Table of density, mean nearest-neighbour distance and formation energy for crystals of space group P-62m

The table below gives the density, mean nearest-neighbour distance and formation energy of 7 crystals of space group P-62m, calculated with PBE in VASP. The column for mean atomic mass requires no calculation, since it follows from the formula.

| crystal | mean atomic mass (u) | density (g/cm³) | mean nearest-neighbour distance (Å) | formation energy (eV/atom) |
|---|---|---|---|---|
| VRuSi | 60.03 | 7.293 | 2.46 | −0.475 |
| FeCuP | 50.12 | 6.938 | 2.30 | −0.070 |
| FeAgP | 64.90 | 7.191 | 2.47 | 0.351 |
| FeAuP | 94.60 | 10.230 | 2.36 | 0.284 |
| YGaTl | 121.00 | 8.277 | 2.91 | −0.357 |
| NbAlWN3 | 57.62 | 8.802 | 1.96 | −0.649 |
| Ge5Sn | 80.31 | 5.181 | 2.53 | 0.037 |

Crystals with a larger mean nearest-neighbour distance tend, on the whole, to have a higher mean atomic mass as well. For FeAgP and FeAuP the tendency is reversed. The mean nearest-neighbour distance is 2.47 Å for FeAgP and 2.36 Å for FeAuP, while the mean atomic mass is 64.90 u and 94.60 u, so that the mean atomic mass of FeAgP is lower despite its larger mean nearest-neighbour distance. The series FeCuP 2.30 Å, FeAgP 2.47 Å, FeAuP 2.36 Å varies a single element down its group, but the mean nearest-neighbour distance rises at some steps and falls at others.